## Minimum direct gap, ionisation energy and electron affinity of films that contain fluorine: Calculated Values

Calculated with HSE06 in VASP 6.6.1, the minimum direct gap, ionisation energy and electron affinity of 8 films that contain fluorine are collected in the table below. Structures come from a prior relaxation with r2SCAN.

| crystal | crystal structure | film | minimum direct gap (eV) | ionisation energy (eV) | electron affinity (eV) |
|---|---|---|---|---|---|
| BaAlGeF(101) | P4/nmm | 3.9 Å | 1.308 | 3.58 | 2.28 |
| BaCdPF(100) | P4/nmm | 6.6 Å | 1.520 | 4.07 | 2.60 |
| ScOF(010) | P2_1/c | 5.1 Å | 3.529 | 4.71 | 1.18 |
| LaSeF(11-20) | P6_3/mmc | 8.4 Å | 3.007 | 5.53 | 2.52 |
| Cs2PtH3F3(110) | Fmm2 | 12.4 Å | 3.894 | 6.33 | 2.44 |
| RbSrCO3F(11-20) | P-6m2 | 10.5 Å | 5.120 | 6.53 | 1.41 |
| Li2TiF6(001) | P4_2/mnm | 18.1 Å | 6.713 | 9.98 | 3.27 |
| BeF2(10-11) | P6_222 | 6.6 Å | 9.021 | 11.05 | 2.03 |

Crystals with a higher ionisation energy mostly have a larger minimum direct gap as well. The tendency fails for LaSeF(11-20) and ScOF(010). Although LaSeF(11-20) has the higher ionisation energy, 5.53 eV against 4.71 eV, its minimum direct gap of 3.007 eV is smaller than the 3.529 eV of ScOF(010). BeF2(10-11) has the largest minimum direct gap, 9.021 eV, while BaAlGeF(101) has the smallest, 1.308 eV.